For 8 crystals of four elements, the effective hole mass and band gap given below were calculated with TPSS in VASP. All structures were first relaxed with PBEsol and then used for these calculations.

\begin{tabular}{lrrr}
\hline
crystal & structure & hole mass (mₑ) & band gap (eV) \\
\hline
B3SbAsP & Imm2 & 0.24 & 0.48 \\
Mg3Hg2SeS4 & R3m & 0.25 & 0.40 \\
Al3GaIn2P6 & P31m & 0.32 & 1.62 \\
Al3Ga2InP6 & P31m & 0.32 & 1.64 \\
Y2ScAlO6 & R-3 & 0.97 & 4.60 \\
Ti2GeSnO8 & Cmm2 & 1.62 & 1.76 \\
Lu2TaNbO8 & P2 & 1.71 & 3.62 \\
Ca2TiGeN4 & I-4 & 2.01 & 3.00 \\
\hline
\end{tabular}

Crystals with a larger effective hole mass tend to have a larger band gap as well. One departure from this trend concerns Ca2TiGeN4 and Y2ScAlO6. Although the effective hole mass of Ca2TiGeN4 is larger (2.01 mₑ versus 0.97 mₑ), its band gap is smaller (3.00 eV versus 4.60 eV). The smallest effective hole mass, 0.24 mₑ, belongs to B3SbAsP, and the largest, 2.01 mₑ, to Ca2TiGeN4.